The mean nearest-neighbour distance, formation energy and density of crystals of space group R3m

Calculations with PBE in VASP provide the mean nearest-neighbour distance, formation energy and density of the 10 crystals of space group R3m gathered in the table below. Unlike the other columns, the mean atomic mass requires no calculation of this kind, since it is fixed by the formula alone.

```
crystal      mean atomic mass (u)  mean nearest-neighbour distance (Å)  formation energy (eV/atom)  density (g/cm³)
KYTeS                       71.92                                2.996                       −1.62             3.88
Ge3SnSe3S                   75.70                                2.706                       −0.26             5.23
Hg7Se5S2                   133.08                                2.669                       −0.17             7.44
Al7Sb3As4                   60.99                                2.536                       −0.31             3.85
Zr2GaNi8Ag                  69.13                                2.531                       −0.40             8.67
LaFeSe3                     86.33                                2.523                       −0.89             5.97
Cu5TeSe2S2                  66.74                                2.311                       −0.12             5.45
Ga4P3N                      48.23                                2.228                       −0.26             4.31
Mg3ZnO4                     25.29                                2.131                       −2.31             4.27
In2B2SbAsN2                 59.49                                1.876                        0.05             5.97
```

Among these crystals the mean nearest-neighbour distance is largest for KYTeS, at 2.996 Å, and smallest for In2B2SbAsN2, at 1.876 Å. A tendency can be seen between the two properties, in that a larger mean nearest-neighbour distance usually comes with a higher mean atomic mass.

Compare KYTeS and Hg7Se5S2. Although the mean nearest-neighbour distance of KYTeS is larger (2.996 Å against 2.669 Å), its mean atomic mass (71.92 u) is lower than the 133.08 u of Hg7Se5S2. Ge3SnSe3S, with a mean nearest-neighbour distance of 2.706 Å, and Hg7Se5S2, with 2.669 Å, are hardly to be told apart by this measure, but their mean atomic masses, 75.70 u and 133.08 u, are clearly different.

PBE usually gives volumes slightly larger than measured ones, and therefore densities that are slightly too low. These results do not establish that each crystal can be made, since calculations of this kind cannot show that. Some of the crystals exist only on paper.